Volume per atom, density and band gap across crystals that contain oxygen

For each of 16 crystals that contain oxygen, we calculated the volume per atom, density and band gap with PBEsol, using VASP. Whether all of these crystals can be made is not something calculations of this kind can answer. Some of them exist only on paper.

<table>
<tr><th>crystal</th><th>structure</th><th>volume per atom (Å³)</th><th>density (g/cm³)</th><th>band gap (eV)</th></tr>
<tr><td>ZrSi3O8</td><td>P-4m2</td><td>20.01</td><td>2.10</td><td>4.7</td></tr>
<tr><td>BaZrAg2O4</td><td>C2/m</td><td>17.84</td><td>5.92</td><td>2.1</td></tr>
<tr><td>Bi2O3</td><td>P-42_1c</td><td>16.75</td><td>9.24</td><td>1.4</td></tr>
<tr><td>Ge6O</td><td>P-31c</td><td>16.56</td><td>6.47</td><td>0.0</td></tr>
<tr><td>Hf2TiSi3O12</td><td>P2</td><td>15.63</td><td>4.02</td><td>4.3</td></tr>
<tr><td>KLaSn2O6</td><td>I-42m</td><td>13.24</td><td>6.41</td><td>1.7</td></tr>
<tr><td>ZrTiGe2O6</td><td>P4mm</td><td>13.02</td><td>4.85</td><td>1.5</td></tr>
<tr><td>Sr2NiMoO6</td><td>I4/m</td><td>11.90</td><td>5.94</td><td>0.5</td></tr>
<tr><td>BaGa2SnO6</td><td>R32</td><td>11.81</td><td>6.91</td><td>0.0</td></tr>
<tr><td>MnPbO3</td><td>R3c</td><td>11.22</td><td>9.18</td><td>0.0</td></tr>
<tr><td>TaRhO4</td><td>I4_1md</td><td>11.11</td><td>8.67</td><td>1.0</td></tr>
<tr><td>SrMn2PbO6</td><td>Fm-3m</td><td>11.03</td><td>7.54</td><td>0.0</td></tr>
<tr><td>La2AlFeO6</td><td>P4/mmm</td><td>10.84</td><td>6.99</td><td>0.0</td></tr>
<tr><td>Zr2HfNbO8</td><td>Pmm2</td><td>10.81</td><td>7.45</td><td>0.0</td></tr>
<tr><td>Mn2ZnO4</td><td>I4_1/amd</td><td>10.66</td><td>5.33</td><td>0.6</td></tr>
<tr><td>Ti3VO8</td><td>Cmmm</td><td>10.19</td><td>4.38</td><td>0.0</td></tr>
</table>

There is a general trend for the band gap and the volume per atom to rise together, although it does not hold for every crystal. The trend has exceptions. TaRhO4 has a larger band gap than Ge6O (1.0 eV against 0.0 eV), yet its volume per atom, 11.11 Å³, is smaller than that of Ge6O, 16.56 Å³.